# Calculated bulk modulus and transverse speed of sound for crystals that contain strontium

Below you will find bulk modulus and transverse speed of sound of 13 crystals that contain strontium. The numbers come from PET-MAD-S 1.6 calculations run in UPET.

| crystal | bulk modulus (GPa) | transverse speed of sound (km/s) |
|---|---|---|
| BaSrMg2 (Cm) | 17 | 1.74 |
| SrLi4Se2Br2 (P4/mmm) | 25 | 1.97 |
| SrCaBi (Imm2) | 29 | 2.08 |
| CsSrF3 (cubic perovskite) | 44 | 2.27 |
| Ba2SrS3 (Immm) | 47 | 2.70 |
| BaSrSi4 (P2/m) | 51 | 2.92 |
| BaSrF4 (Pmn2_1) | 60 | 2.13 |
| SrZnSi3 (I4mm) | 66 | 2.60 |
| SrZrAs2 (R-3m) | 69 | 3.03 |
| SrPdP (P6_3/mmc) | 76 | 2.43 |
| Sr3V2O8 (R-3m) | 90 | 2.95 |
| SrCaO2 (P4/nmm) | 93 | 3.94 |
| SrTiO3 (cubic perovskite) | 176 | 4.74 |

For transverse speed of sound, the range runs from 1.74 km/s for BaSrMg2 up to 4.74 km/s for SrTiO3. In most cases a higher transverse speed of sound goes along with a higher bulk modulus.

Compare BaSrSi4 with SrPdP: BaSrSi4 has the higher transverse speed of sound, 2.92 km/s against 2.43 km/s, and still its bulk modulus is lower, 51 GPa against 76 GPa. The same kind of exception shows up for Ba2SrS3 and BaSrF4. Although Ba2SrS3 has the higher transverse speed of sound of the two (2.70 km/s vs. 2.13 km/s), its bulk modulus of 47 GPa is lower than the 60 GPa of BaSrF4. Averaged over the 3 crystals that contain oxygen, the transverse speed of sound is 3.88 km/s. The others average 2.39 km/s.